For 6 crystals of space group Fd-3m, the shear modulus and bulk modulus were calculated with rigid-ion Morse using LAMMPS 22 Jul 2025, and the results are collected in the table. Unlike the other columns, the mean atomic mass did not come from the calculations. It followed directly from the formula.

```
crystal,shear modulus (GPa),mean atomic mass (u),bulk modulus (GPa)
Sc2Ti2O7,80,27,184
Sc2Sn2O7,96,40,157
SiO2,53,20,131
GeO2,33,35,117
TiO2,25,27,92
SnO2,14,50,76
```

A higher shear modulus tended to go with a higher bulk modulus in this set. Sc2Sn2O7 did not follow this tendency. Its shear modulus was higher than that of Sc2Ti2O7 (96 GPa against 80 GPa), yet its bulk modulus was lower, at 157 GPa against 184 GPa. Along the series SiO2 131 GPa, GeO2 117 GPa, SnO2 76 GPa, in which one element moved down its group while the rest stayed the same, every step lowered the bulk modulus.